The numbers below are calculated, not measured. They give minimum direct gaps for 9 crystals of four elements, from LDA runs in ABINIT 10.8.3. The structures were relaxed with PBE before these calculations. The mean atomic mass only depends on the formula. It isn't one of the calculated values. Keep in mind that some of these crystals exist only on paper. The calculations do not tell us whether all of them can be made.

| crystal | minimum direct gap (eV) | mean atomic mass (u) |
|---|---|---|
| Li4TiS3O (Cmc2_1) | 1.85 | 20.9 |
| NaLiV2O4 (P-3m1) | 1.17 | 24.5 |
| Li2ZrMoO6 (R3) | 2.69 | 29.7 |
| NaLiNb2O4 (P-3m1) | 1.58 | 35.0 |
| BaCaTi2O6 (P4/mmm) | 1.98 | 36.9 |
| InAgSi2O6 (I-42m) | 1.05 | 37.5 |
| NaLiTa2O4 (P-3m1) | 1.60 | 57.0 |
| Ba3Ta2CdO9 (P-3m1) | 3.56 | 68.7 |
| HfTi2Pb3O9 (P4/mmm) | 1.64 | 69.3 |

In this set, minimum direct gap and mean atomic mass look unrelated.